This table lists the density of states near the Fermi level, product of resistivity and mean free path and Drude plasma energy of 13 crystals that contain silicon. All values were calculated with r2SCAN in the unnamed plane-wave code. Before these calculations, each structure was relaxed with PBEsol.

\begin{tabular}{lrrr}
\hline
crystal & DOS within 0.2 eV of the Fermi level (states/eV per atom) & resistivity × mean free path (×10⁻¹⁶ Ω m²) & Drude plasma energy (eV) \\
\hline
TaSiC2 (R-3m) & 0.242 & 10.680 & 5.885 \\
CoSi2 (fluorite) & 0.319 & 9.309 & 6.560 \\
CdCuSi (P6\_3/mmc) & 0.363 & 7.991 & 8.325 \\
TaSiGe2 (R-3m) & 0.382 & 12.540 & 5.852 \\
CoRuSi2 (P4/mmm) & 0.423 & 13.030 & 4.398 \\
TaSiB2 (R-3m) & 0.464 & 7.391 & 6.859 \\
CoNiSi2 (P4/mmm) & 0.471 & 9.338 & 5.349 \\
Li3Si (Cu3Au type) & 0.491 & 8.102 & 7.103 \\
TaSiC2 (P-4m2) & 0.497 & 10.705 & 4.690 \\
NbSiC2 (P-4m2) & 0.648 & 9.694 & 4.694 \\
MoSiC2 (P-4m2) & 0.661 & 7.969 & 5.432 \\
TiPdSi (P4/nmm) & 0.666 & 9.756 & 5.098 \\
LaSiGe (P6\_3/mmc) & 0.683 & 9.112 & 6.107 \\
\hline
\end{tabular}

In this set, CoRuSi2 has the largest product of resistivity and mean free path: 13.030 ×10⁻¹⁶ Ω m². TaSiB2 lies at the other end, with 7.391 ×10⁻¹⁶ Ω m². A rough rule holds in this set. A higher Drude plasma energy tends to come with a smaller product of resistivity and mean free path. Treat it as a tendency only. Here is a case that breaks the rule. CoSi2 has a Drude plasma energy of 6.560 eV, MoSiC2 one of 5.432 eV. So the Drude plasma energy is higher for CoSi2. Its product of resistivity and mean free path is 9.309 ×10⁻¹⁶ Ω m², though, and that is larger than 7.969 ×10⁻¹⁶ Ω m² for MoSiC2.